For 11 crystals of two elements, the volume per atom and formation energy were calculated with mBEEF, using VASP 6.6.1, and the results are collected in the following table.

| crystal | structure | volume per atom (Å³) | formation energy (eV/atom) |
|---|---|---|---|
| PdGe | zinc blende | 21.59 | −0.10 |
| TaP | I4_1md | 15.34 | −0.88 |
| VMo3 | Immm | 14.78 | −0.12 |
| InCu3 | Cu3Au type | 13.54 | 0.01 |
| SiGe3 | P-4m2 | 21.80 | 0.01 |
| CoS | NiAs type | 12.29 | −0.31 |
| Nb2P3 | P-6m2 | 16.71 | −0.68 |
| Al5Ru | Pmmm | 14.76 | −0.31 |
| TiS | NiAs type | 14.75 | −1.42 |
| VMo | CsCl type | 14.15 | −0.16 |
| VNi2 | Immm | 11.04 | −0.26 |

The largest volume per atom in the table is found for SiGe3, at 21.80 Å³, and the smallest volume per atom for VNi2, at 11.04 Å³. No clear relation between the volume per atom and the formation energy can be seen in this table. The 3 crystals that contain vanadium have a mean volume per atom of 13.32 Å³, whereas the mean for the others is 16.35 Å³.